This table lists the densities of states near the Fermi level of 9 crystals that contain silicon. The values were calculated with RPBE in ABINIT. Before these calculations, all structures were relaxed with PBE. The mean atomic mass is not a calculated result. It follows directly from the chemical formula.

| crystal | structure | mean atomic mass (u) | DOS within 0.2 eV of the Fermi level (states/eV per atom) |
|---|---|---|---|
| Si3C2 | Imm2 | 22 | 0.137 |
| SiGe2C | Pmm2 | 46 | 0.227 |
| Ti2NbSi6 | C222 | 40 | 0.307 |
| Ta2NbSi6 | C222 | 69 | 0.368 |
| VSi2BiS2 | P4mm | 63 | 0.433 |
| ScVSi2S2 | P4mm | 36 | 0.478 |
| Zr2TiTaSi4 | Pmm2 | 65 | 0.536 |
| LuCo2SiGe | I4mm | 79 | 0.564 |
| LaCo2SiGe | I4mm | 71 | 0.819 |

The highest density of states near the Fermi level in the table belongs to LaCo2SiGe (0.819 states/eV per atom). The lowest density of states near the Fermi level belongs to Si3C2 (0.137 states/eV per atom). When the density of states near the Fermi level is higher, the mean atomic mass is usually higher too. One exception can be seen when ScVSi2S2 is compared with SiGe2C. ScVSi2S2 has the higher density of states near the Fermi level, 0.478 states/eV per atom against 0.227 states/eV per atom. But its mean atomic mass is lower, 36 u against 46 u.